## Crystals that contain cobalt: Debye temperature and longitudinal speed of sound

For 15 crystals that contain cobalt, the Debye temperature and longitudinal speed of sound were calculated with SevenNet-l3i5 using SevenNet 0.13.0, and the results are collected in the table below.

| crystal | elastic Debye temperature (K) | longitudinal speed of sound (km/s) |
|---|---|---|
| CoNi3 (I4/mmm) | 508.3 | 6.4 |
| NdCoNi2B4 (Pm) | 489.7 | 6.1 |
| Fe2CoNi (Pmmm) | 427.4 | 6.1 |
| Li4VMnCo2P4 (I-42m) | 454.4 | 5.8 |
| Co3Ni7PdPt (Pmmm) | 417.2 | 5.6 |
| CoNiIrMo (Pmmm) | 378.6 | 5.4 |
| NbCo2Rh (P4/mmm) | 336.1 | 5.3 |
| Co6Cu (R-3m) | 424.3 | 5.3 |
| Co5Pd3 (Pm) | 332.2 | 5.2 |
| Co2Ir (Immm) | 416.8 | 5.2 |
| CoNiCuGe2 (Pm) | 348.2 | 5.1 |
| TiCo2IrSi4 (Pm) | 354.9 | 5.0 |
| MnCo5Pt2 (I4/mmm) | 395.2 | 4.9 |
| MnCoPd3Pt3 (P-4m2) | 312.1 | 4.6 |
| CoNiPt6 (P4/mmm) | 284.3 | 4.3 |

Taken as a whole, the table suggests that a higher Debye temperature usually accompanies a higher longitudinal speed of sound. One departure from the trend involves NbCo2Rh and MnCo5Pt2. The longitudinal speed of sound is 5.3 km/s for NbCo2Rh and 4.9 km/s for MnCo5Pt2, whereas the Debye temperature is 336.1 K and 395.2 K respectively, so the Debye temperature of NbCo2Rh is lower despite its higher longitudinal speed of sound.